## Calculated Fermi velocity and lattice parameter c, crystals of space group P3m1 that contain nitrogen

This data set holds 13 crystals of space group P3m1 that contain nitrogen with their Fermi velocity and lattice parameter c, all calculated with LDA using SIESTA 5.4.2.

| crystal | mean Fermi velocity (×10⁵ m/s) | c (Å) |
|---|---|---|
| HfMoN | 6.0 | 4.729 |
| ZrMoN | 5.8 | 4.786 |
| TaMoN | 5.7 | 4.632 |
| NbMoN | 5.6 | 4.619 |
| TiMoN | 5.0 | 4.603 |
| B2SbN | 4.2 | 5.365 |
| HfTaCN | 3.3 | 5.698 |
| ZrNbN | 3.3 | 5.007 |
| ZrTaCN | 3.0 | 5.739 |
| TaWN2 | 2.9 | 6.116 |
| NbVN2 | 2.8 | 5.677 |
| TaVN2 | 2.7 | 5.687 |
| TiWCN | 2.4 | 5.522 |

- Of all entries, HfMoN had the highest Fermi velocity, at 6.0 ×10⁵ m/s, and TiWCN the lowest, at 2.4 ×10⁵ m/s.
- A larger lattice parameter c tended to go with a lower Fermi velocity in this table.
- ZrTaCN and TiWCN did not fit this. The lattice parameter c of ZrTaCN was larger (5.739 Å against 5.522 Å), but its Fermi velocity, 3.0 ×10⁵ m/s, was higher than the 2.4 ×10⁵ m/s of TiWCN.
- Likewise, HfMoN had a larger lattice parameter c than TiMoN, 4.729 Å compared with 4.603 Å. Its Fermi velocity, at 6.0 ×10⁵ m/s, was nevertheless higher than the 5.0 ×10⁵ m/s recorded for TiMoN.
- The 5 crystals that contain molybdenum had a mean Fermi velocity of 5.6 ×10⁵ m/s, the others one of 3.1 ×10⁵ m/s.